### A table of density, volume per atom and lattice parameter c for crystals of space group Pbcn

The table below lists the density, volume per atom and lattice parameter c of 7 crystals of space group Pbcn, calculated with CHGNet 0.3.0 in the chgnet package. The mean atomic mass column needs no calculation of the crystal. The formula fixes it.

| crystal | density (g/cm³) | volume per atom (Å³) | c (Å) | mean atomic mass (u) |
|---|---|---|---|---|
| SnO2 | 6.7 | 12.4 | 5.3289 | 50.2 |
| ZrO2 | 5.2 | 13.0 | 5.3108 | 41.1 |
| Mo2C | 9.0 | 12.6 | 5.2854 | 68.0 |
| ZnF2 | 4.8 | 12.0 | 5.2366 | 34.5 |
| MgF2 | 3.1 | 11.2 | 5.1242 | 20.8 |
| TiO2 | 4.2 | 10.6 | 4.9274 | 26.6 |
| GeO2 | 6.1 | 9.5 | 4.8472 | 34.9 |

As a rule, the larger the lattice parameter c, the larger the volume per atom, though not without exceptions. ZrO2 and SnO2 break the rule: SnO2 has a larger lattice parameter c (5.3289 Å against 5.3108 Å) and still a smaller volume per atom (12.4 Å³ against 13.0 Å³). The largest lattice parameter c in the table belongs to SnO2 (5.3289 Å), the smallest to GeO2 (4.8472 Å).